The following table gives the gap between filled and empty levels and change in volume per atom for 8 calcium-doped crystals. Every entry is the result of a PBEsol calculation performed with VASP.

| crystal | crystal structure | defect | gap between filled and empty levels (eV) | change in volume (%) |
|---|---|---|---|---|
| MgO | rock salt | Ca-doped, cell of 54 atoms | 4.548 | 1.87 |
| Sr3AlO4F | I4/mcm | Ca-doped, cell of 36 atoms | 4.202 | 0.56 |
| SrHfO3 | I4/mcm | Ca-doped, cell of 30 atoms | 4.129 | −0.90 |
| MgTe | wurtzite | Ca-doped, cell of 36 atoms | 2.376 | 1.46 |
| SnS2 | I4_1/amd | Ca-doped, cell of 24 atoms | 0.000 | 3.56 |
| LiC | Immm | Ca-doped, cell of 32 atoms | 0.000 | 4.22 |
| CsRbPtI6 | F-43m | Ca-doped, cell of 36 atoms | 0.000 | −2.00 |
| Sc3In2N5 | C2/m | Ca-doped, cell of 30 atoms | 0.000 | 1.55 |

Between gap between filled and empty levels and change in volume per atom the table shows no evident connection. Averaged over the 3 crystals that contain oxygen, the gap between filled and empty levels is 4.293 eV. For the remaining crystals the mean is 0.475 eV.